### A computational survey of effective hole mass, band gap and formation energy in crystals that contain germanium

Using Quantum ESPRESSO at the rVV10 level, we have calculated the effective hole mass, band gap and formation energy of 11 crystals that contain germanium. The results are collected in the table below. The column for mean atomic mass is taken from the formula and is not a result of the calculations.

| crystal | structure | mean atomic mass (u) | hole mass (mₑ) | band gap (eV) | formation energy (eV/atom) |
|---|---|---|---|---|---|
| Ge2SeS | P2_1/m | 64 | 0.56 | 1.11 | −0.34 |
| Ge2SeS | Pmn2_1 | 64 | 0.38 | 1.00 | −0.34 |
| Sc2Ge2SeS4 | P3m1 | 49 | 0.69 | 0.99 | −1.21 |
| Sc2Ge2Se2S3 | P3m1 | 54 | 0.71 | 0.98 | −1.16 |
| SiGeP2 | P3m1 | 41 | 0.44 | 0.89 | −0.06 |
| Sc2Ge2Se3S2 | P-3m1 | 60 | 0.66 | 0.87 | −1.10 |
| ScGeSnSbSe5 | P3m1 | 84 | 0.45 | 0.50 | −0.67 |
| GeBi2Sb2S7 | P3m1 | 80 | 0.40 | 0.49 | −0.42 |
| Ge2Sn2TeSe2S | Pm | 88 | 0.29 | 0.44 | −0.31 |
| GeSnBi4Te8 | C2/m | 146 | 0.10 | 0.40 | −0.21 |
| GeSb2Te2Se2 | R3m | 104 | 0.16 | 0.33 | −0.16 |

On the whole, the data show an inverse tendency, with a smaller effective hole mass mostly found alongside a higher formation energy. One exception is SiGeP2 relative to Ge2Sn2TeSe2S. The formation energy is −0.06 eV/atom for SiGeP2 and −0.31 eV/atom for Ge2Sn2TeSe2S, but the effective hole mass of SiGeP2, 0.44 mₑ, is larger than the 0.29 mₑ of Ge2Sn2TeSe2S. Calculations of this kind do not establish whether all of these crystals can be synthesised, and some exist only on paper.